Calculated mean nearest-neighbour distance and density for crystals that contain indium

The table lists mean nearest-neighbour distance and density for 18 crystals that contain indium, calculated with PET-OMat-S in UPET. The mean atomic mass requires no calculation, only the formula.

| crystal | structure | mean nearest-neighbour distance (Å) | density (g/cm³) | mean atomic mass (u) |
|---|---|---|---|---|
| Sc4AlIn2N7 | R3m | 2.24 | 5.5 | 38.18 |
| Al2GaIn3N6 | C2/m | 2.16 | 7.0 | 46.02 |
| AlGaIn2N4 | I-4 | 1.99 | 5.9 | 47.80 |
| Mn4AlInC2 | P-6m2 | 2.16 | 6.8 | 48.20 |
| Y2ScInN4 | P4mm | 2.29 | 6.0 | 49.20 |
| La2ScInO6 | P4/mmm | 2.22 | 6.3 | 53.36 |
| Y2InN3 | I4/mmm | 2.37 | 6.5 | 55.78 |
| GaInP2 | I-42d | 2.44 | 4.4 | 61.62 |
| Al3In3As4N2 | P3m1 | 2.31 | 4.8 | 62.76 |
| InAgO2 | R-3m | 2.13 | 6.9 | 63.67 |
| In2CuAgS4 | I-4 | 2.41 | 4.7 | 66.16 |
| AlIn3As2P2 | R3m | 2.55 | 4.6 | 72.90 |
| Al2In2SbAs2P | Pmm2 | 2.53 | 4.5 | 73.27 |
| LiInAg2 | Heusler | 2.88 | 7.6 | 84.38 |
| In4SbAsP2 | P-42m | 2.65 | 5.0 | 89.74 |
| In2SbAs | Ima2 | 2.74 | 5.4 | 106.58 |
| InSn | C2/m | 2.97 | 7.0 | 116.76 |
| InAuPd2 | Heusler | 2.82 | 12.7 | 131.16 |

The largest mean nearest-neighbour distance belongs to InSn, at 2.97 Å. The smallest mean nearest-neighbour distance belongs to AlGaIn2N4, at 1.99 Å. On the whole, the mean atomic mass is higher where the mean nearest-neighbour distance is larger. The trend does not hold for Y2ScInN4 and InAgO2. Y2ScInN4 has the larger mean nearest-neighbour distance, 2.29 Å against 2.13 Å, but its mean atomic mass is lower, 49.20 u against 63.67 u.